## Crystals of space group I4/mmm that contain aluminium compared by Poisson's ratio, Grüneisen parameter, elastic constant C44 and longitudinal speed of sound

We use UPET to calculate, with PET-OMAD-S, the Poisson's ratio, Grüneisen parameter, elastic constant C44 and longitudinal speed of sound of 11 crystals of space group I4/mmm that contain aluminium. The table collects the results.

```
crystal	Poisson's ratio	Grüneisen parameter at 300 K	C44 (GPa)	longitudinal speed of sound (km/s)
Al3Ag	0.3589	2.785	22.16	4.99
Sc2AlN3	0.1847	2.327	179.78	10.04
Al2GaN3	0.2079	2.015	249.49	9.69
TiAl4	0.3037	2.001	34.22	6.46
Al3Ru2	0.2709	1.748	109.19	6.63
Al2Os	0.2366	1.672	167.11	5.93
BaAl4	0.2802	1.653	23.22	4.87
HfAl3	0.1913	1.601	86.62	5.77
Al3Cu	0.3612	1.525	21.72	5.56
Al4Cu	0.3159	1.437	31.22	5.84
V2Al	0.3139	1.158	83.76	6.61
```

The elastic constant C44 and the Poisson's ratio mostly move in opposite directions in this table. The tendency fails for Al2Os against HfAl3: the elastic constant C44 of Al2Os is higher (167.11 GPa versus 86.62 GPa), and still its Poisson's ratio is higher (0.2366 versus 0.1913). Another exception appears when we compare V2Al with BaAl4. Although V2Al shows the higher elastic constant C44 (83.76 GPa against 23.22 GPa for BaAl4), its Poisson's ratio is higher, with 0.3139 against 0.2802. Of all entries, Al3Cu shows the highest Poisson's ratio (0.3612), while Sc2AlN3 shows the lowest Poisson's ratio (0.1847).